The table that follows gives calculated values of bulk modulus, Poisson's ratio and longitudinal speed of sound for 7 crystals that contain bismuth. All calculations were run in the unnamed plane-wave code with PBEsol.

| crystal | bulk modulus (GPa) | Poisson's ratio | longitudinal speed of sound (km/s) |
|---|---|---|---|
| Ba2Na4SrCaBi4 (C2/m) | 26.86 | 0.221 | 3.033 |
| LiMgBi (half-Heusler) | 36.30 | 0.301 | 3.159 |
| GdBi (rock salt) | 56.03 | 0.266 | 3.162 |
| In2BiSbTe4 (C2/m) | 39.80 | 0.238 | 3.224 |
| Sr2ZnBiP (P2_1/m) | 34.43 | 0.263 | 3.362 |
| YPtBi (half-Heusler) | 98.81 | 0.300 | 3.785 |
| Y3ScPt4Bi4 (P-43m) | 101.59 | 0.302 | 3.833 |

Of the crystals listed, Y3ScPt4Bi4 has the highest Poisson's ratio, at 0.302, and Ba2Na4SrCaBi4 the lowest, at 0.221. A higher bulk modulus generally goes along with a higher Poisson's ratio in this table. Counter to this trend, the bulk modulus of GdBi (56.03 GPa) is higher than that of LiMgBi (36.30 GPa), and yet the Poisson's ratio of GdBi (0.266) is lower than that of LiMgBi (0.301).